## Results for point defects in crystals that contain aluminium: distance to the site's neighbours, maximum atomic spin moment and change in volume per atom

The distance to the site's neighbours, maximum atomic spin moment and change in volume per atom of 9 point defects in crystals that contain aluminium were computed in VASP at the r2SCAN level and are listed here.

| crystal | crystal structure | defect | mean distance to neighbours (Å) | max. spin moment of an atom (μB) | change in volume (%) |
|---|---|---|---|---|---|
| AlGaO3 | R32 | 25% Zn | 2.0553 | 0.13 | 2.568 |
| AlN | wurtzite | Cd-doped, cell of 72 atoms | 2.1660 | 0.17 | 1.372 |
| AlAgS2 | I-42d | Ge-doped, cell of 32 atoms | 2.4034 | 0.18 | 1.307 |
| Al4CdO7 | C2/c | 12.5% Hg | 2.2031 | 0.19 | 4.139 |
| InAlN2 | Cm | C-doped, cell of 36 atoms | 2.1016 | 0.29 | 0.600 |
| ScAlO3 | Pnma | 4.17% As | 2.3851 | 0.34 | 5.279 |
| YSc3Al2N6 | Cm | 16.7% C | 2.3137 | 0.34 | 3.155 |
| AlFe3 | Fm-3m | 12.5% Pb | 2.6174 | 2.65 | 2.383 |
| TiAl3 | C2/m | Mn-doped, cell of 24 atoms | 2.8040 | 3.35 | -1.073 |

Crystals with a larger maximum atomic spin moment mostly have a larger distance to the site's neighbours as well. Compare C-doped InAlN2 with Ge-doped AlAgS2: the maximum atomic spin moment is 0.29 μB against 0.18 μB, while the distance to the site's neighbours is 2.1016 Å against 2.4034 Å, so C-doped InAlN2 has the smaller distance to the site's neighbours despite the larger maximum atomic spin moment. Mn-doped TiAl3 has the largest maximum atomic spin moment, 3.35 μB, while AlGaO3 with 25% Zn has the smallest, 0.13 μB.